Calculated band gap, ionisation energy and mean nearest-neighbour distance of films with (100) faces

Every value in the table below is a calculated one: VASP was used with PBE to obtain the band gap, ionisation energy and mean nearest-neighbour distance of 12 films with (100) faces.

| crystal | crystal structure | film | band gap (eV) | ionisation energy (eV) | mean nearest-neighbour distance (Å) |
|---|---|---|---|---|---|
| BeO(100) | P4_2/mnm | 7.0 Å | 5.7 | 6.89 | 1.57 |
| SiGeO4(100) | C2 | 4.2 Å | 4.0 | 8.14 | 1.67 |
| MgSiN2(100) | Pna2_1 | 8.0 Å | 2.1 | 4.78 | 1.77 |
| GaAlN2(100) | Pmn2_1 | 4.8 Å | 1.6 | 5.45 | 1.85 |
| ScGaO3(100) | C2/m | 19.0 Å | 3.4 | 6.45 | 1.91 |
| Ga2InN3(100) | Cmc2_1 | 5.0 Å | 1.1 | 5.90 | 1.92 |
| MgSnO2(100) | P4/nmm | 6.2 Å | 1.9 | 5.50 | 2.02 |
| Sr2ZrTiO6(100) | I4/m | 8.5 Å | 2.9 | 5.95 | 2.06 |
| Zn2CdS3(100) | Cmc2_1 | 17.8 Å | 2.0 | 6.18 | 2.36 |
| Mg4ZnS5(100) | C2/m | 10.6 Å | 1.2 | 4.90 | 2.41 |
| Ga5Sb4As(100) | I-4m2 | 4.3 Å | 0.7 | 4.80 | 2.59 |
| In3Sb2As(100) | I-4m2 | 6.9 Å | 0.3 | 4.62 | 2.78 |

The ionisation energy is highest for SiGeO4(100) (8.14 eV) and lowest for In3Sb2As(100) (4.62 eV). A larger band gap and a higher ionisation energy tend to go together in these crystals, even if not every crystal fits the pattern. One exception is worth pointing out: MgSiN2(100) has a larger band gap than Ga2InN3(100) (2.1 eV against 1.1 eV), but its ionisation energy is lower, 4.78 eV compared with 5.90 eV. The mean ionisation energy is 6.59 eV for the 5 crystals that contain oxygen and 5.23 eV for all other crystals in the table.